10 crystals that contain nickel listed. Their elastic constant C33, minimum optical phonon frequency, maximum zone-centre phonon frequency without LO shift and longitudinal speed of sound were calculated with EAM, run in LAMMPS.

```
crystal            C33 (GPa)  min. optical phonon at Γ (cm⁻¹)  max. phonon at Γ, no LO shift (cm⁻¹)  longitudinal speed of sound (km/s)
Fe2CoNi2 (I4/mmm)      173.9                              124                                   290                                 5.1
AlNiCu3 (R3m)          178.1                               52                                   272                                 4.1
Fe2Ni3Pt3 (P4mm)       183.7                               93                                   285                                 4.2
FeNi2Au (R-3m)         222.8                               56                                   268                                 3.9
Fe2CoNi (R3m)          270.2                               78                                   293                                 4.9
CoNi2Pd (R3m)          279.1                               75                                   295                                 5.0
Co2NiPt (R3m)          291.1                               66                                   297                                 4.5
Fe2CoNi2 (R3m)         294.9                               70                                   289                                 5.1
Co3Ni3Pt (R3m)         298.9                               46                                   309                                 4.8
CoNi2Cu (R3m)          305.0                               95                                   313                                 5.4
```

For elastic constant C33, CoNi2Cu is at the top with 305.0 GPa and Fe2CoNi2 (I4/mmm) at the bottom with 173.9 GPa. Crystals with a higher elastic constant C33 mostly have a higher maximum zone-centre phonon frequency without LO shift too. Not without exceptions.

FeNi2Au and Fe2CoNi2 (I4/mmm) go against this. Elastic constant C33: 222.8 GPa for FeNi2Au, 173.9 GPa for Fe2CoNi2 (I4/mmm). Maximum zone-centre phonon frequency without LO shift: 268 cm⁻¹ for FeNi2Au, 290 cm⁻¹ for Fe2CoNi2 (I4/mmm). So FeNi2Au has the higher elastic constant C33 but the lower maximum zone-centre phonon frequency without LO shift. Mean elastic constant C33 for the 7 crystals that contain cobalt: 273.3 GPa. For the rest: 194.9 GPa.